## Table of crystals with the rock-salt structure with their minimum direct gaps

Calculations with r2SCAN+rVV10, run in VASP, provide the minimum direct gaps of the 12 crystals with the rock-salt structure in the table below. The crystal structures come from an earlier relaxation with PBEsol. We take the mean atomic mass from the chemical formula. No calculation is needed for it.

```
crystal	mean atomic mass (u)	minimum direct gap (eV)
PbTe	167.40	0.961
ScN	29.48	1.227
BN	12.41	6.532
SrO	51.81	3.778
PbSe	143.09	0.496
KF	29.05	6.854
AgCl	71.66	3.686
PbS	119.63	0.498
MgO	20.15	5.577
CsCl	84.18	5.517
RbH	43.24	3.223
GaN	41.87	3.351
```

The minimum direct gap ranges from 0.496 eV for PbSe to 6.854 eV for KF. In most cases, a crystal with a higher mean atomic mass shows a smaller minimum direct gap. Compare CsCl with ScN: the mean atomic mass is 84.18 u for CsCl and 29.48 u for ScN, while the minimum direct gap is 5.517 eV and 1.227 eV. So the crystal with the higher mean atomic mass here has the larger minimum direct gap. Crystals that contain lead, 3 in this table, reach a mean minimum direct gap of 0.652 eV, while the others average 4.416 eV.